### Calculated volume per atom and density of crystals that contain zinc

Table 1 gives calculated values of volume per atom and density for 13 crystals that contain zinc. The calculations used PET-OMat-S and were run in UPET. Mean atomic masses are fixed by the composition. They do not depend on the calculations.

```
crystal	volume per atom (Å³)	density (g/cm³)	mean atomic mass (u)
Hf3TiZnAu (Cm)	19.3	12.11	140.95
La2ZnHg (Heusler)	28.4	7.94	135.95
ZnHg8Te6S3 (P31m)	32.7	7.15	140.66
Zn2PbSe2S (P-3m1)	21.6	6.76	87.99
Zn4Se3S (P4/mmm)	18.8	5.84	66.31
LaZn3Si2 (P6/mmm)	18.6	5.83	65.20
Zn3SnO4 (P3m1)	13.9	5.65	47.36
MnZn4 (Im-3m)	19.1	5.49	63.29
TiZnCu2Se2S2 (C2)	20.8	4.62	57.80
Mg3Zn5O8 (Pm)	12.3	4.44	32.99
MgZnAl3GaO8 (R3m)	10.0	4.36	26.31
MgSc4ZnO8 (F-43m)	12.3	3.84	28.39
MgZnAsCl (P3m1)	27.1	3.06	50.01
```

The volume per atom ranges from 10.0 Å³ for MgZnAl3GaO8 to 32.7 Å³ for ZnHg8Te6S3. Crystals with a larger volume per atom tend to have a higher mean atomic mass. One exception concerns MgZnAsCl and Zn4Se3S. Of the two, MgZnAsCl has the larger volume per atom, at 27.1 Å³ compared with 18.8 Å³. Its mean atomic mass of 50.01 u is nevertheless lower than the 66.31 u found for Zn4Se3S.